On the density, volume per atom and density of states near the Fermi level of crystals of space group R3m

For 8 crystals of space group R3m, the table gives the density, volume per atom and density of states near the Fermi level as calculated with PBEsol in Quantum ESPRESSO 7.5.

| crystal | density (g/cm³) | volume per atom (Å³) | DOS within 0.2 eV of the Fermi level (states/eV per atom) |
|---|---|---|---|
| Al4AsN3 | 3.59 | 13.02 | 0.111 |
| CdSiAs2 | 4.90 | 24.59 | 0.299 |
| Li2Cd2PN | 5.10 | 15.38 | 0.058 |
| HfTiN2 | 8.06 | 13.09 | 0.380 |
| ZrHfC | 9.53 | 16.36 | 0.502 |
| Hf2Nb2VC5 | 9.85 | 11.02 | 0.343 |
| NiPtTe2 | 10.13 | 20.86 | 0.533 |
| AlCoPt2 | 14.54 | 13.60 | 0.976 |

The density and the density of states near the Fermi level mostly rise together: crystals with a higher density usually show a higher density of states near the Fermi level. Li2Cd2PN and Al4AsN3 depart from this pattern. The density is higher for Li2Cd2PN (5.10 g/cm³) than for Al4AsN3 (3.59 g/cm³), yet the density of states near the Fermi level of Li2Cd2PN, at 0.058 states/eV per atom, is lower than the 0.111 states/eV per atom found for Al4AsN3. With 0.976 states/eV per atom, AlCoPt2 has the highest density of states near the Fermi level of all, while the density of states near the Fermi level of Li2Cd2PN, 0.058 states/eV per atom, is the lowest in the table.